# Comparing lattice parameter a and formation energy across crystals of space group Cmme that contain oxygen

Each row of the table is one of 18 crystals of space group Cmme that contain oxygen. The columns hold lattice parameter a and formation energy, and these were computed in VASP with PBEsol.

```json
[
  {"crystal": "Y3TaO7", "a (Å)": 7.36, "formation energy (eV/atom)": -3.2948},
  {"crystal": "NaAuO", "a (Å)": 6.90, "formation energy (eV/atom)": -0.7423},
  {"crystal": "TlCuO", "a (Å)": 6.85, "formation energy (eV/atom)": -0.4044},
  {"crystal": "CaAgO2", "a (Å)": 6.82, "formation energy (eV/atom)": -1.6549},
  {"crystal": "InAgO", "a (Å)": 6.76, "formation energy (eV/atom)": -0.3169},
  {"crystal": "TlAuO", "a (Å)": 6.71, "formation energy (eV/atom)": -0.2378},
  {"crystal": "AgAuO", "a (Å)": 6.37, "formation energy (eV/atom)": -0.0329},
  {"crystal": "LiAuO", "a (Å)": 6.32, "formation energy (eV/atom)": -0.9371},
  {"crystal": "InAuO", "a (Å)": 6.20, "formation energy (eV/atom)": -0.2893},
  {"crystal": "InAg3O2", "a (Å)": 6.14, "formation energy (eV/atom)": -0.1834},
  {"crystal": "CuAuO", "a (Å)": 6.13, "formation energy (eV/atom)": -0.1627},
  {"crystal": "LiAgO", "a (Å)": 6.11, "formation energy (eV/atom)": -0.9236},
  {"crystal": "MgCuO2", "a (Å)": 6.01, "formation energy (eV/atom)": -1.7085},
  {"crystal": "InCu3O2", "a (Å)": 5.95, "formation energy (eV/atom)": -0.4137},
  {"crystal": "CuAgO", "a (Å)": 5.93, "formation energy (eV/atom)": -0.2707},
  {"crystal": "Li3InO2", "a (Å)": 5.92, "formation energy (eV/atom)": -1.2949},
  {"crystal": "CuHgO", "a (Å)": 5.65, "formation energy (eV/atom)": -0.1820},
  {"crystal": "LiCuO", "a (Å)": 5.49, "formation energy (eV/atom)": -1.0812}
]
```

AgAuO has the highest formation energy in the table, −0.0329 eV/atom. At the other end, Y3TaO7 has the lowest formation energy, −3.2948 eV/atom. The formation energy and the lattice parameter a show no clear relation in this table. The formation energy has no steady direction along LiCuO −1.0812 eV/atom, LiAgO −0.9236 eV/atom, LiAuO −0.9371 eV/atom, even though each step only replaces one element by the next one down its group.